I ran SevenNet-l3i5+D3(BJ) calculations in SevenNet 0.13.0 for 9 crystals of two elements and collected their formation energy and mean nearest-neighbour distance in the table below.

```
crystal     structure  formation energy (eV/atom)  mean nearest-neighbour distance (Å)
PtO2        CdI2 type                     -0.4195                                 2.05
Rb2S     antifluorite                     -1.1302                                 3.35
GaS          P6_3/mmc                     -0.7277                                 2.34
SiO2           P6_422                     -2.8085                                 1.62
TiO2           P6_222                     -2.9194                                 1.82
In2O3            Pnma                     -1.4649                                 2.15
P2O5             Fdd2                     -1.9761                                 1.51
OsSe2            Pnnm                     -0.2079                                 2.44
In2O3             R3m                     -1.5658                                 2.14
```

I get the highest formation energy for OsSe2, at -0.2079 eV/atom, and the lowest formation energy for TiO2, at -2.9194 eV/atom. As a rule in this table, a larger mean nearest-neighbour distance goes together with a higher formation energy. I note Rb2S against PtO2 as an exception: the mean nearest-neighbour distance is 3.35 Å vs. 2.05 Å, so the mean nearest-neighbour distance of Rb2S is larger, while its formation energy, -1.1302 eV/atom, is lower than the -0.4195 eV/atom I get for PtO2. Averaged over the 6 crystals that contain oxygen, the formation energy is -1.8590 eV/atom. For the rest it is -0.6886 eV/atom.